### Computed values of minimum direct gap, electron affinity and surface energy for films that contain gallium

For 13 films that contain gallium, the minimum direct gap, electron affinity and surface energy were calculated with PBE, using VASP, and are given below.

```
crystal            crystal structure    film  minimum direct gap (eV)  electron affinity (eV)  surface energy (J/m²)
AlGa2N3(11-20)                  P3m1   8.0 Å                      1.6                     4.0                   1.86
GaN(10-10)                  wurtzite  11.2 Å                      1.5                     4.2                   1.56
CaGaGeH(11-20)                  P3m1   8.3 Å                      0.8                     3.5                   0.71
Al2GaIn2P5(11-20)                R3m   8.0 Å                      1.7                     4.0                   0.65
GaAlAs2(11-20)                   R3m  10.2 Å                      1.0                     4.3                   0.64
Ga2O3(10-11)                    R-3c   6.3 Å                      2.4                     5.2                   0.63
Al2GaAsP2(11-20)                P3m1   3.9 Å                      2.1                     3.7                   0.60
AlGa2InAs4(11-20)                R3m   6.2 Å                      0.7                     4.7                   0.57
Al4GaAs5(11-20)                  R3m   4.1 Å                      2.0                     3.7                   0.54
AlGaS3(001)                     C2/m   6.9 Å                      2.1                     4.8                   0.52
AlGa2In2P5(11-20)                R3m   4.0 Å                      2.1                     3.7                   0.51
GaBAs2(11-20)                    R3m  11.2 Å                      0.7                     4.4                   0.39
Ga3InSb4(11-20)                  R3m  11.2 Å                      0.4                     4.1                   0.38
```

Within this table, no clear connection was found between the surface energy of a crystal and its electron affinity. The calculated surface energy was highest for AlGa2N3(11-20) (1.86 J/m²) and lowest for Ga3InSb4(11-20) (0.38 J/m²).